Crystals of space group Immm with their calculated density and mean nearest-neighbour distance

This table gives calculated density and mean nearest-neighbour distance for 13 crystals of space group Immm. The method is PET-OMAD-S, and the calculations were done in UPET 0.3.1. The mean atomic mass comes from the formula alone, not from the calculations.

| crystal | density (g/cm³) | mean atomic mass (u) | mean nearest-neighbour distance (Å) |
|---|---|---|---|
| Ca3MgC8 | 2.106 | 20.1 | 1.64 |
| KC | 1.667 | 25.6 | 2.12 |
| Si3SnO8 | 5.128 | 27.6 | 1.80 |
| YSc4N5 | 4.771 | 33.9 | 2.23 |
| Sc5In2N7 | 5.674 | 39.5 | 2.23 |
| Zr2Ti2NbN5 | 6.918 | 44.1 | 2.17 |
| K2Sr3La2O7 | 4.781 | 52.2 | 2.42 |
| ScHf2N3 | 10.919 | 74.0 | 2.24 |
| Sn3SeS2 | 5.639 | 83.2 | 2.87 |
| Zn2HgSe3 | 7.906 | 94.7 | 2.62 |
| Hf3CN2 | 13.665 | 95.9 | 2.26 |
| Au8S | 16.283 | 178.6 | 2.48 |
| Pt2Ir | 21.940 | 194.1 | 2.73 |

As a rule here, the density is higher in crystals whose mean atomic mass is higher. Not every crystal fits. K2Sr3La2O7 has the higher mean atomic mass (52.2 u, against 39.5 u for Sc5In2N7) but the lower density (4.781 g/cm³, against 5.674 g/cm³). On average, the atoms of K2Sr3La2O7 weigh more than those of Sc5In2N7. It is still the less dense of the two, since each of its atoms occupies 18.13 Å³, while those of Sc5In2N7 occupy 11.55 Å³. The density is highest for Pt2Ir, at 21.940 g/cm³, and lowest for KC, at 1.667 g/cm³.